For 11 point defects in crystals that contain silicon I computed the outward shift of the neighbours, gap between filled and empty levels and maximum shift of a host atom with PBEsol. The calculations were carried out in Quantum ESPRESSO, and the table summarizes the results.

```
crystal	crystal structure	defect	mean outward shift of neighbours (Å)	gap between filled and empty levels (eV)	max. shift of a host atom (Å)
MgSiN2	I-42d	Mg-on-Si antisite, cell of 32 atoms	0.256	0.000	0.26
TiSi3O8	Cmmm	Ti-on-Si antisite (site 2 of 2), cell of 24 atoms	0.109	1.673	0.16
Si2GeN4	P2_1/m	Ge vacancy, cell of 27 atoms	0.074	0.000	0.14
SiGeO4	Pnc2	Ge-on-Si antisite, cell of 24 atoms	0.071	3.246	0.08
Si3Ge3N8	Pm	Ge vacancy (site 3 of 3), cell of 27 atoms	0.016	0.000	0.16
SiGe5N8	R-3m	N vacancy (next to 4 Ge), cell of 27 atoms	-0.025	0.000	0.15
Ge2SiN4	R3m	Si-on-Ge antisite (4-fold site), cell of 28 atoms	-0.067	1.726	0.08
Ti2Pt2SiGe	R3m	Pt vacancy (next to 3 Ge, 1 Si and 4 Ti), cell of 23 atoms	-0.136	0.735	0.24
SiGe2Sn3N8	C2/m	Si-on-Sn antisite (6-fold site), cell of 28 atoms	-0.177	1.145	0.20
SiO2	C2	O vacancy (site 3 of 8), cell of 23 atoms	-0.237	5.010	0.37
ZnSiAs2	I2_12_12_1	Zn vacancy, −1% biaxial strain in the (100) plane, cell of 31 atoms	-0.260	0.000	0.27
```

I see no systematic connection between the gap between filled and empty levels and the outward shift of the neighbours in these data. Averaged over the 3 crystals that contain oxygen, the gap between filled and empty levels is 3.310 eV. For the other crystals the mean is 0.451 eV.